## Calculated band gaps for crystals of space group P3m1 that contain selenium

The following band gaps of 11 crystals of space group P3m1 that contain selenium were calculated with FLEUR at the PBE level. Mean atomic masses are taken from the formulas, not from the calculations.

| crystal | band gap (eV) | mean atomic mass (u) |
|---|---|---|
| ZnHgSe2 | 0.000 | 106 |
| MgCuSeS | 0.000 | 50 |
| Hg2TeSe | 0.000 | 152 |
| ZnCdHgSe3 | 0.000 | 103 |
| Mn2Hg2Te3Se | 0.000 | 122 |
| LiInTeSe | 0.272 | 82 |
| Ge2Sn4Te5Se | 0.360 | 111 |
| CdPbSeS | 0.617 | 108 |
| ZnCdSe2 | 0.625 | 84 |
| CdSnSe2 | 0.676 | 97 |
| CdPbSe2 | 1.000 | 119 |

The 4 crystals that contain mercury have a mean band gap of 0.000 eV, the others one of 0.507 eV. No clear link between band gap and mean atomic mass appears among these crystals. With PBE, calculated band gaps usually fall short of measured ones.